# Results for crystals that contain silicon: mean nearest-neighbour distance, maximum zone-centre phonon frequency without LO shift and refractive index

This table gives calculated values of the mean nearest-neighbour distance, maximum zone-centre phonon frequency without LO shift and refractive index for 6 crystals that contain silicon. All values come from PBEsol calculations run in the unnamed plane-wave code.

```
crystal    structure  mean nearest-neighbour distance (Å)  max. phonon at Γ, no LO shift (cm⁻¹)  long-wavelength refractive index
SiO2            Pbca                                1.759                                965.35                               1.9
TiSiO4         I-4m2                                1.797                                793.15                               2.2
SiO2            Pa-3                                1.819                                805.56                               2.0
Zr3Si3N8         P-6                                1.832                                949.93                               2.5
SiGe5N8         R-3m                                1.907                                849.13                               2.6
ZnAu2SiS4     Pmn2_1                                2.220                                513.61                               2.9
```

On the whole, the refractive index rises with the mean nearest-neighbour distance: where the mean nearest-neighbour distance is larger, the refractive index is mostly higher too. One exception is SiO2 (Pa-3), whose mean nearest-neighbour distance of 1.819 Å is larger than the 1.797 Å of TiSiO4, whilst its refractive index, 2.0, is lower than 2.2.